# Films that contain gallium: surface energy, electron affinity and band gap

We calculated surface energy, electron affinity and band gap for 16 films that contain gallium. The method was r2SCAN. The program was GPAW 26.7.0. The results are listed below.

```
crystal           crystal structure    film  surface energy (J/m²)  electron affinity (eV)  band gap (eV)
AlGaSbAs(11-20)                 R3m   6.3 Å                   0.69                     4.8            0.4
GaAs(110)               zinc blende   6.0 Å                   0.76                     4.7            0.5
GaTlSe2(100)                 I4/mcm   4.0 Å                   0.25                     4.7            1.1
GaInTe2(11-20)                 R-3m   4.3 Å                   0.16                     4.7            0.8
Ga3Sb2As(100)                 I-4m2   6.3 Å                   0.62                     4.6            0.2
GaIn2Sb2As(010)                Imm2  13.3 Å                   0.48                     4.4            0.3
GaIn3Sb2As2(010)                 Cm  11.0 Å                   0.51                     4.1            0.8
Al2GaInSb4(010)                  Cm  11.0 Å                   0.56                     4.1            0.9
Al5GaSb6(010)                    Cm  19.8 Å                   0.67                     4.1            1.0
Ga3As2P(010)                   Imm2  11.8 Å                   0.72                     4.0            1.3
AlGa4As5(010)                    Cm   8.1 Å                   0.74                     4.0            1.4
Ga2SbAs(11-20)                 P3m1  10.6 Å                   0.48                     3.9            1.1
GaCuSe2(110)                  I-42d   7.9 Å                   0.43                     3.9            1.4
Al2GaSbAs2(100)               I-4m2   4.2 Å                   0.58                     3.8            1.5
GaInTeS2(010)                  Imm2   7.5 Å                   0.41                     3.1            2.3
CsGaS2(001)                    C2/c  11.0 Å                   0.46                     2.3            3.2
```

The electron affinity ranges from 2.3 eV for CsGaS2(001) to 4.8 eV for AlGaSbAs(11-20). A larger band gap tends to go with a smaller electron affinity. GaTlSe2(100) and GaIn3Sb2As2(010) are one exception to this. The band gap of GaTlSe2(100) is larger (1.1 eV against 0.8 eV). Its electron affinity is larger (4.7 eV against 4.1 eV).